For 17 crystals of space group C2/m we calculated net spin moment per atom and formation energy with PBEsol, using Quantum ESPRESSO 7.5, and collected the results in the table. Mean atomic masses are listed for reference. They follow from the formula alone.

```
crystal,net moment per atom (μB),formation energy (eV/atom),mean atomic mass (u)
FeCoNi,1.62,-0.0066,57.82
FeCuS2O8,0.42,-1.2587,25.96
FeCo6Pt7,1.21,-0.1001,126.79
HfTi2NbO8,0.06,-3.1031,41.26
CoNi2Cu,0.71,0.0530,59.97
Ti4Cr3N7,0.41,-1.3681,31.82
Mn5O8,0.08,-1.7372,30.98
Ca2PtRhO6,0.10,-1.7430,47.41
Mn2ZnNi4Ge,1.01,-0.2128,60.33
Fe6Ru,2.06,0.0793,62.31
Mn3Hg2O8,0.69,-1.3252,53.38
Fe2SO,0.00,-0.5504,39.94
Zr2TiTaO8,0.08,-3.1797,44.94
Li2CrCoO4,0.00,-1.8456,23.60
ZrTi2NbO8,0.04,-3.0750,33.99
Li3Al2NiO6,0.08,-2.3104,19.12
TiNb2VSe8,0.18,-0.7575,76.37
```

Of all entries, Fe6Ru has the highest formation energy (0.0793 eV/atom) and Zr2TiTaO8 the lowest formation energy (-3.1797 eV/atom). There is a tendency for the net spin moment per atom to be larger in crystals whose formation energy is higher. Compare Fe2SO with Ca2PtRhO6. With -0.5504 eV/atom, Fe2SO has a higher formation energy than Ca2PtRhO6 (-1.7430 eV/atom), and still its net spin moment per atom of 0.00 μB is smaller than that of Ca2PtRhO6, which is 0.10 μB. A mean formation energy of -2.0128 eV/atom holds for the 10 crystals that contain oxygen, compared with -0.3304 eV/atom for the others.